Crystals of space group Im-3 compared by longitudinal speed of sound, elastic constant C44 and lattice parameter a

We calculate the longitudinal speed of sound, elastic constant C44 and lattice parameter a of 12 crystals of space group Im-3. We use PET-OMat-S and run the calculations in UPET. The table below shows the results. The formula fixes the mean atomic mass. The calculations do not produce it.

```
crystal    longitudinal speed of sound (km/s)  mean atomic mass (u)  C44 (GPa)   a (Å)
IrBi3                                   3.307                 204.8      29.94  9.8218
IrSb3                                   4.375                 139.4      46.41  9.3957
IrP3                                    6.625                  71.3     102.32  8.0750
LuFe4P12                                7.495                  45.3     113.55  7.7651
Ga12W                                   3.371                  78.5      28.11  7.7230
TaAl12                                  5.910                  38.8      32.15  7.6675
NbGa12                                  3.590                  71.5      17.88  7.7586
Ga12Mo                                  1.784                  71.7       6.26  7.7123
CaCu4Sb12                               3.421                 103.3      10.78  9.5373
IrAs3                                   4.989                 104.2      70.80  8.6038
CaRu4Sb12                               4.233                 112.1      31.54  9.3945
NaCo4Sb12                               4.430                 101.2      38.98  9.1719
```

The longitudinal speed of sound of LuFe4P12 is 7.495 km/s. This is the highest value here. The lowest value belongs to Ga12Mo, at 1.784 km/s. The longitudinal speed of sound and the elastic constant C44 tend to rise together. A higher longitudinal speed of sound usually goes with a higher elastic constant C44. An exception is TaAl12 against IrSb3. Its longitudinal speed of sound is higher (5.910 km/s against 4.375 km/s), yet its elastic constant C44 is lower (32.15 GPa against 46.41 GPa). We see the same break with NbGa12 and IrBi3. For NbGa12, the longitudinal speed of sound is 3.590 km/s and the elastic constant C44 is 17.88 GPa. For IrBi3, the longitudinal speed of sound is 3.307 km/s and the elastic constant C44 is 29.94 GPa. So NbGa12 has the higher longitudinal speed of sound, yet its elastic constant C44 is lower. Follow one element down its group: IrP3 6.625 km/s, IrAs3 4.989 km/s, IrSb3 4.375 km/s, IrBi3 3.307 km/s. The longitudinal speed of sound falls at each step. The 3 crystals that contain gallium have a mean longitudinal speed of sound of 2.915 km/s. The others have a mean of 4.976 km/s.